Single layers: minimum direct gap, ionisation energy and electron affinity

The table lists the minimum direct gap, ionisation energy and electron affinity of 14 single layers. All values were calculated with PBE in CP2K. Before these calculations, all structures had been relaxed with PBEsol.

```
crystal     minimum direct gap (eV)  ionisation energy (eV)  electron affinity (eV)
Li3AlGa2S6                    2.779                   7.013                   4.234
Li3ScGa2S6                    2.555                   6.944                   4.519
Li3Ga2InS6                    2.475                   6.936                   4.461
WMoS4                         1.831                   5.826                   3.996
Pt3SnS8                       1.780                   6.190                   4.786
WMo2S6                        1.752                   5.851                   4.098
NbSeSBr2                      1.488                   5.252                   3.782
Bi4Se5S                       1.292                   5.982                   5.102
WTe2                          1.218                   4.565                   3.347
MoTe2                         1.206                   4.749                   3.543
Zr2Se3S                       0.984                   6.366                   5.526
Sb4Se5S                       0.886                   5.386                   4.876
Sn2TeSe                       0.629                   3.971                   3.342
WGeTe3                        0.257                   4.227                   4.079
```

The range of the minimum direct gap runs from 0.257 eV for WGeTe3 to 2.779 eV for Li3AlGa2S6. The ionisation energy and the minimum direct gap tend to go together. A higher ionisation energy mostly comes with a larger minimum direct gap.

Zr2Se3S and WMoS4 do not fit the tendency. Zr2Se3S has a higher ionisation energy (6.366 eV, against 5.826 eV for WMoS4). Its minimum direct gap is smaller all the same (0.984 eV, against 1.831 eV). Sb4Se5S and WTe2 give another counterexample. Here Sb4Se5S has a higher ionisation energy than WTe2, at 5.386 eV versus 4.565 eV. But the minimum direct gap of Sb4Se5S is smaller, at 0.886 eV versus 1.218 eV.